Band gaps for a set of crystals of four elements

We calculated band gaps for 11 crystals of four elements. The method was PBEsol+D3, and the program was GPAW. Before these calculations, the structures had been relaxed with r2SCAN+D3(BJ). The mean atomic mass column is derived from the formula alone.

```
crystal             band gap (eV)  mean atomic mass (u)
K2CdCl2F2 (P4/mmm)            3.3                  42.8
K2CdBr2F2 (P4/mmm)            2.9                  55.5
TeH3CCl3 (P2_1/c)             2.9                  31.1
K2CdI2F2 (P4/mmm)             2.4                  68.9
ZnCdH4O4 (P2/m)               1.9                  24.6
H2C11OF4 (P-1)                1.8                  12.6
AgSbP2Se6 (C2)                1.0                  76.5
AuSbP2Se6 (C2)                1.0                  85.5
CuSbP2Se6 (C2)                0.8                  72.1
GaIn3Te2Se2 (P3m1)            0.1                 103.4
CdSnTeSe (P-6m2)              0.0                 109.4
```

For the band gap, CdSnTeSe marks the low end of the table and K2CdCl2F2 the high end. Sorting by the mean atomic mass roughly sorts the crystals by the band gap in reverse. The tendency does not hold for K2CdBr2F2 and H2C11OF4. K2CdBr2F2 has a higher mean atomic mass (55.5 u vs. 12.6 u). Its band gap is nonetheless larger (2.9 eV vs. 1.8 eV). K2CdCl2F2 likewise runs against the tendency when compared with ZnCdH4O4. The mean atomic mass of K2CdCl2F2 is 42.8 u, which is higher than the 24.6 u of ZnCdH4O4. Its band gap, however, is 3.3 eV and thus larger than 1.9 eV. For the 5 crystals that contain selenium, the mean band gap is 0.6 eV. For the rest it is 2.5 eV.